# Computed mean nearest-neighbour distance and maximum zone-centre phonon frequency without LO shift for crystals that contain nitrogen

For 14 crystals that contain nitrogen, the mean nearest-neighbour distance and maximum zone-centre phonon frequency without LO shift given below were calculated with CHGNet 0.3.0+D3(BJ) in the chgnet package.

```
crystal	structure	mean nearest-neighbour distance (Å)	max. phonon at Γ, no LO shift (cm⁻¹)
H4CN2O	P-42_1m	1.084	3438
YAl2N3	P3m1	1.944	760
ScAl2N3	P3m1	1.919	750
Al2GaN3	P3m1	1.897	718
Sc2AlN3	P-3m1	2.146	671
InAlN2	P3m1	1.959	666
Sc2AlN3	Immm	2.107	543
SrMg2N2	P-3m1	2.262	465
Mg2CdN2	P-3m1	2.180	451
Mg2PbN2	P-3m1	2.228	444
CaMg2N2	P-3m1	2.207	432
In6As5N	P31m	2.448	345
Sr2NCl	R-3m	2.726	303
Ga3As2N	I-4m2	2.236	260
```

Ordered by maximum zone-centre phonon frequency without LO shift, the crystals fall roughly into the reverse order of mean nearest-neighbour distance. Compared with CaMg2N2, SrMg2N2 has a higher maximum zone-centre phonon frequency without LO shift (465 cm⁻¹ against 432 cm⁻¹) but a larger mean nearest-neighbour distance (2.262 Å against 2.207 Å), contrary to the trend. The mean nearest-neighbour distance ranges from 1.084 Å for H4CN2O to 2.726 Å for Sr2NCl.